Calculated electron affinity, ionisation energy, surface energy and minimum direct gap of 10 films with (0001) faces. Method LDA, program Quantum ESPRESSO.

| crystal | crystal structure | film | electron affinity (eV) | ionisation energy (eV) | surface energy (J/m²) | minimum direct gap (eV) |
|---|---|---|---|---|---|---|
| LiNbO3(0001) | R-3 | 4.6 Å | 2.8 | 6.940 | 0.4 | 4.10 |
| GaP(0001) | R-3m | 6.3 Å | 3.4 | 4.814 | 1.1 | 1.67 |
| Te(0001) | P3_121 | 6.0 Å | 5.0 | 5.516 | 0.3 | 1.04 |
| GaInO3(0001) | R-3 | 4.7 Å | 4.2 | 5.619 | 1.5 | 1.46 |
| K3P(0001) | P6_3/mmc | 4.9 Å | 2.0 | 2.268 | 0.3 | 0.49 |
| In2O3(0001) | R-3c | 9.6 Å | 5.2 | 6.718 | 1.4 | 1.49 |
| GeO2(0001) | P3_221 | 9.4 Å | 5.4 | 8.387 | 1.2 | 3.01 |
| Ge3N4(0001) | P6_3/m | 4.6 Å | 5.9 | 6.393 | 2.5 | 0.54 |
| CdSnO3(0001) | R-3 | 14.8 Å | 5.2 | 6.686 | 0.7 | 1.53 |
| Si3N4(0001) | P6_3/m | 5.8 Å | 4.1 | 6.412 | 3.0 | 2.33 |

- Crystals with a larger minimum direct gap mostly have a higher ionisation energy.
- Against the trend, GaP(0001) has a larger minimum direct gap than Ge3N4(0001), 1.67 eV against 0.54 eV, while its ionisation energy of 4.814 eV is lower than the 6.393 eV of Ge3N4(0001).
- A further exception: although the minimum direct gap of Si3N4(0001) (2.33 eV) is larger than that of In2O3(0001) (1.49 eV), the ionisation energy of Si3N4(0001) (6.412 eV) is lower than that of In2O3(0001) (6.718 eV).
- LiNbO3(0001) tops the table in minimum direct gap with 4.10 eV, and K3P(0001) comes last with 0.49 eV.
- The 5 crystals that contain oxygen have a mean minimum direct gap of 2.32 eV, the others 1.21 eV.